Below are 17 crystals of space group P3m1. For each, the table gives effective hole mass, band gap and density, calculated with r2SCAN in the unnamed plane-wave code.

```
crystal	hole mass (mₑ)	band gap (eV)	density (g/cm³)
ScAl2N3	1.85	3.343	3.34
Sr3SnSe	0.68	0.815	3.92
RbGaSbH	0.13	1.044	4.38
Ba3SiSe	0.74	0.627	4.39
Zn3TeS2	0.29	0.767	4.79
Si5PbC6	0.62	0.392	5.05
ScIn2BN4	0.46	0.949	5.40
Zn5CdTe5S	0.35	0.667	5.47
YSc3Ga2N6	0.53	0.679	5.50
ZnCd3Te4	0.25	1.178	5.64
CdHgSnSe3	0.57	0.550	5.79
GaInBN3	0.38	1.227	6.02
YAl3In2N6	0.68	1.567	6.22
Zn2HgTe2Se	0.13	0.470	6.39
TiCdN2	0.40	0.977	6.47
YGa2In3N6	1.20	1.079	7.64
HfAlCN	0.27	0.364	8.60
```

Of the crystals listed, 3 contain scandium. On average their effective hole mass is 0.95 mₑ, against 0.48 mₑ for the rest. In this table, band gap and effective hole mass show no clear relation.

Keep in mind one limit. These calculations cannot tell whether every crystal here can be made. Some of them exist only on paper.